Computed longitudinal speeds of sound of crystals of space group Cm

This table collects calculated longitudinal speeds of sound for 13 crystals of space group Cm. The method throughout is MACE-MPA-0, and the program is MACE 0.3.16. The mean atomic mass is not a result of the calculations. It follows directly from the chemical formula.

| crystal | mean atomic mass (u) | longitudinal speed of sound (km/s) |
|---|---|---|
| GeSnPb5C5 | 107.3 | 3.7 |
| AlIn5As6 | 87.6 | 4.1 |
| CaMg5Se6 | 53.0 | 4.6 |
| VMoGe3As | 73.3 | 5.5 |
| Ta3Nb2P5 | 88.4 | 6.0 |
| Al5GaAs5P | 50.9 | 6.0 |
| LuNb2AlO8 | 43.0 | 6.5 |
| VCoNiRuSi8 | 41.2 | 6.6 |
| Al3In2CuO8 | 35.9 | 6.7 |
| Zr4Si5Ge3 | 60.3 | 6.8 |
| ScInN2 | 46.9 | 7.0 |
| ScNb2AlO8 | 32.1 | 7.6 |
| Mg6Al3GaO12 | 22.2 | 8.0 |

Of the crystals listed, Mg6Al3GaO12 has the highest longitudinal speed of sound, at 8.0 km/s, and GeSnPb5C5 has the lowest longitudinal speed of sound, at 3.7 km/s. The mean atomic mass and the longitudinal speed of sound tend to run in opposite directions here. Where the mean atomic mass is higher, the longitudinal speed of sound is mostly lower. Compare Zr4Si5Ge3 with LuNb2AlO8: the mean atomic mass of Zr4Si5Ge3 is higher (60.3 u against 43.0 u), while its longitudinal speed of sound is higher (6.8 km/s against 6.5 km/s). This runs against the tendency. Ta3Nb2P5 and CaMg5Se6 likewise go against the tendency. Of the two, Ta3Nb2P5 has the higher mean atomic mass (88.4 u, compared with 53.0 u for CaMg5Se6), and still its longitudinal speed of sound of 6.0 km/s is higher than the 4.6 km/s of CaMg5Se6. AlIn5As6 and Ta3Nb2P5 have nearly the same mean atomic mass (87.6 u and 88.4 u), but clearly different longitudinal speeds of sound: 4.1 km/s and 6.0 km/s. A mean longitudinal speed of sound of 7.2 km/s is found for the 4 crystals that contain oxygen, against 5.6 km/s for all other crystals in the table.